Table of change in volume per atom and distance to the site's neighbours for point defects in crystals that contain nitrogen

Using MACE 0.3.16 at the MACE-MPA-0 level, we calculated the change in volume per atom and distance to the site's neighbours of 17 point defects in crystals that contain nitrogen. The results are tabulated below.

```
crystal,crystal structure,defect,change in volume (%),mean distance to neighbours (Å)
Sr2ZnN2,I4/mmm,"Al-doped, cell of 25 atoms",-0.1,1.77
Ga3PN2,P6_3mc,25% C,0.7,2.02
Ge3N4,I-43d,"Hf-doped, cell of 28 atoms",2.5,2.04
MgGeN2,Pna2_1,"O-doped, cell of 32 atoms",0.1,2.06
Si3Ge3N8,Cc,"Bi-doped, cell of 28 atoms",5.0,2.15
ZrTi3CrN5,I4mm,6.67% Sn,1.4,2.19
NbN,NiAs type,12.5% Ti,-1.7,2.19
TaN,WC type,"25% Hf, −2.4% biaxial strain in the (0001) plane",0.9,2.22
TiMoN2,P-6m2,11.1% Sb,1.7,2.23
TaNbN2,Pmm2,"C-doped, cell of 24 atoms",0.5,2.23
Sc3InN4,Cmmm,"Sn-doped, cell of 32 atoms",-0.5,2.25
AlGaIn2N4,I-4,"Pb-doped, cell of 32 atoms",1.5,2.26
Ta2NbN3,P-6,8.33% Bi,1.6,2.28
GaInN2,P3m1,"Cd-doped, cell of 36 atoms",2.7,2.29
Ta2CN,Pmma,"O-doped, cell of 32 atoms",0.5,2.30
NbVN2,Pmm2,12.5% Sb,1.3,2.33
Y6ScInN8,C2/m,"Zr-doped, cell of 32 atoms",-1.5,2.33
```

Sorting by distance to the site's neighbours does not bring the change in volume per atom into any recognisable order. Of the crystals listed, Bi-doped Si3Ge3N8 has the largest change in volume per atom (5.0 %) and NbN with 12.5% Ti the smallest (−1.7 %). The mean change in volume per atom is 2.5 % among the 3 crystals that contain germanium and 0.6 % among the rest.